This table gives calculated elastic constant C12, transverse speed of sound and formation energy of 8 crystals of four elements. The calculations were done with PBEsol in the unnamed code.

| crystal | C12 (GPa) | transverse speed of sound (km/s) | formation energy (eV/atom) |
|---|---|---|---|
| MgHf2ZnO6 (R3) | 151 | 2.797 | -2.9003 |
| Ba2AlOsO6 (Fm-3m) | 126 | 3.496 | -2.3722 |
| HfNbCN (I4_1md) | 127 | 4.160 | -1.2144 |
| ZrPtRuSi2 (I-4m2) | 153 | 3.228 | -0.9171 |
| Mg2Zn2TeSe3 (R3m) | 35 | 2.067 | -0.7934 |
| Zr3Al3Cu2Pd (P-62m) | 84 | 3.347 | -0.5861 |
| Al4CdAs4Te (R3m) | 41 | 2.674 | -0.3724 |
| Al2Ga2Sb3As (R3m) | 35 | 2.582 | -0.1639 |

For most crystals, the higher the formation energy, the lower the elastic constant C12. The trend does not always hold. ZrPtRuSi2 has a higher formation energy than Ba2AlOsO6 (-0.9171 eV/atom against -2.3722 eV/atom), yet its elastic constant C12 is higher: 153 GPa compared with 126 GPa.